Listed are 19 crystals of four elements together with their Debye temperature and elastic constant C44. The values were calculated in UPET with PET-OMat-S. Unlike the other columns, the mean atomic mass is obtained from the formula alone and not from the calculations.

\begin{tabular}{lrrrr}
\hline
crystal & structure & mean atomic mass (u) & elastic Debye temperature (K) & C44 (GPa) \\
\hline
LiSnTeSe & R3m & 83.06 & 211.90 & 19 \\
ZnCd3Te3Se & R3m & 108.05 & 172.75 & 13 \\
GaB3SbAs3 & R3m & 56.08 & 452.29 & 60 \\
Ba2MgTeO6 & Fm-3m & 52.26 & 454.11 & 89 \\
Ti4WCN4 & P3m1 & 44.33 & 695.31 & 92 \\
Sr2MnCrO6 & P4/mmm & 37.82 & 572.55 & 105 \\
ScAlGaN3 & I4mm & 30.61 & 809.83 & 179 \\
LaZrTaO6 & P312 & 56.34 & 395.26 & 51 \\
ZnGeAsP & R3m & 60.98 & 267.23 & 30 \\
Hf2WMoN4 & P4mm & 86.60 & 459.57 & 75 \\
Ti2NbCN2 & I4mm & 38.11 & 777.95 & 138 \\
MgCd3Te2Se2 & P3m1 & 96.83 & 175.06 & 12 \\
HfNbRuN3 & P3m1 & 69.08 & 485.43 & 122 \\
TaAlCoNi & P4mm & 81.39 & 402.23 & 115 \\
Zr2WMo3N6 & P3m1 & 61.52 & 673.01 & 238 \\
CaCr4CoO8 & F-43m & 31.07 & 519.20 & 71 \\
CrMoCN & P3m1 & 43.49 & 788.71 & 240 \\
LuFeBi2O6 & R3 & 74.48 & 303.29 & 42 \\
TiNb3Al2Ru6 & P-3m1 & 82.25 & 450.57 & 103 \\
\hline
\end{tabular}

Crystals with a higher Debye temperature tend, on the whole, to have a higher elastic constant C44 as well. CaCr4CoO8 and TaAlCoNi illustrate that the relation is not strict: CaCr4CoO8 has the higher Debye temperature of the two (519.20 K against 402.23 K), yet the lower elastic constant C44 (71 GPa against 115 GPa). A further exception is Ti4WCN4, whose Debye temperature is higher than that of HfNbRuN3 (695.31 K against 485.43 K), yet whose elastic constant C44, at 92 GPa, is lower than the 122 GPa found for HfNbRuN3.